We calculated the minimum direct gap, density and elastic constant C33 of 8 crystals of space group P4/nmm that contain oxygen with PBEsol. The calculations used VASP 6.6.1. The table gives the results.

```
crystal      minimum direct gap (eV)  density (g/cm³)  C33 (GPa)
ThSeO                          0.586              9.7      169.0
LuBrO                          4.290              7.7       13.2
ZrSeO                          0.418              7.0      237.3
WO3                            0.542              6.9      240.5
KLaHfO4                        3.513              6.5      130.1
LaClO                          3.960              5.6      101.8
Na2InH4ClO4                    3.374              2.8       38.5
Na2ScH4ClO4                    4.473              2.1       37.9
```

The minimum direct gap largely runs against the elastic constant C33. Crystals with a higher elastic constant C33 mostly show a smaller minimum direct gap. An exception is WO3. Its elastic constant C33 of 240.5 GPa is higher than the 237.3 GPa of ZrSeO. Its minimum direct gap of 0.542 eV is larger than the 0.418 eV of ZrSeO.

The results do not establish that all these crystals can be prepared. A number of them are known only in theory.